This table gives calculated net spin moment per atom, volume per atom and density for 8 crystals of three elements. The calculations used PBEsol and were run in VASP. Unlike the other columns, the mean atomic mass needs no calculation. The formula gives it.

```
crystal            mean atomic mass (u)  net moment per atom (μB)  volume per atom (Å³)  density (g/cm³)
Cr2FeO4 (spinel)                     32                     0.285                 10.13            5.242
MgCu4O5 (P6_3mc)                     36                     0.011                 11.27            5.280
YMnO3 (P6_3/mmc)                     38                     0.800                 12.29            5.183
KCoF3 (P4/mmm)                       31                     0.000                 13.02            3.956
MnCoPt6 (P4/mmm)                    161                     0.913                 14.31           18.632
ErNi2Si2 (I4/mmm)                    68                     0.528                 14.48            7.814
TbCdAs (P-6m2)                      115                     1.951                 22.55            8.500
TbInAs (P-6m2)                      116                     1.905                 23.91            8.071
```

The highest density belongs to MnCoPt6 (18.632 g/cm³), the lowest density to KCoF3 (3.956 g/cm³). Ordering the crystals by rising mean atomic mass puts them roughly in order of rising density too. YMnO3 and Cr2FeO4 run the other way. The mean atomic mass of YMnO3, at 38 u, is higher than the 32 u of Cr2FeO4, yet the density of YMnO3 is lower, at 5.183 g/cm³ against 5.242 g/cm³. The density follows from two numbers: the mean atomic mass and the volume per atom. Mass in u over volume in Å³, times 1.6605, gives g/cm³. The 3 crystals that contain oxygen have a mean density of 5.235 g/cm³, the rest one of 9.395 g/cm³.